**Computed values for crystals of three elements: band gaps**

Below, the band gaps of 6 crystals of three elements are shown. These values were obtained from r2SCAN calculations in VASP. For the structures, an earlier relaxation with PBE was used. The mean atomic mass was not calculated here. It is given by the chemical formula alone.

\begin{tabular}{lrr}
\hline
crystal & band gap (eV) & mean atomic mass (u) \\
\hline
CsHgF3 (cubic perovskite) & 1.17 & 78.1 \\
SiPbC2 (R3m) & 0.74 & 64.8 \\
CoNiSi (Pmn2\_1) & 0.00 & 48.6 \\
W3MoO12 (P4) & 0.67 & 52.5 \\
HfTaSi4 (F222) & 0.00 & 78.6 \\
Ba3Nb2O8 (R-3m) & 5.19 & 55.8 \\
\hline
\end{tabular}

If only the 3 crystals that contain silicon are taken, the mean band gap is 0.25 eV. For the others, the mean is 2.34 eV. No clear tendency links the band gap to the mean atomic mass in these data.